### Single layers: calculated mean nearest-neighbour distance and minimum direct gap

For 13 single layers, the mean nearest-neighbour distance and minimum direct gap were calculated with r2SCAN+D3(BJ) in the unnamed code. The results are given in the following table.

| crystal | mean nearest-neighbour distance (Å) | minimum direct gap (eV) |
|---|---|---|
| SiS2 | 2.30 | 2.4 |
| Th2SeS5 | 2.51 | 2.5 |
| HfTiSe4 | 2.59 | 0.2 |
| Bi3SbTe3Se3 | 2.91 | 1.4 |
| Hf2TiSe4S2 | 2.56 | 0.5 |
| NaNbCl6 | 2.41 | 2.6 |
| GeSnS4 | 2.26 | 1.9 |
| Hg3AsSe3SI | 2.51 | 2.2 |
| WMoTe2S2 | 2.51 | 1.2 |
| NbReMoS6 | 2.40 | 1.4 |
| MoS2 | 2.40 | 1.8 |
| InBiTe3 | 3.00 | 1.2 |
| CaCl2O4 | 1.70 | 3.5 |

Of the crystals in the table, InBiTe3 has the largest mean nearest-neighbour distance, at 3.00 Å, and CaCl2O4 has the smallest, at 1.70 Å. A tendency is apparent: where the mean nearest-neighbour distance is larger, the minimum direct gap is usually smaller.

One exception is NaNbCl6, compared with GeSnS4. Although the mean nearest-neighbour distance of NaNbCl6 is larger (2.41 Å against 2.26 Å), its minimum direct gap (2.6 eV) is larger than that of GeSnS4 (1.9 eV). Another case of this kind is found in Th2SeS5 and NbReMoS6. The mean nearest-neighbour distance of Th2SeS5, 2.51 Å, is larger than that of NbReMoS6, 2.40 Å. Nevertheless, the minimum direct gap of Th2SeS5 (2.5 eV) is larger than that of NbReMoS6 (1.4 eV).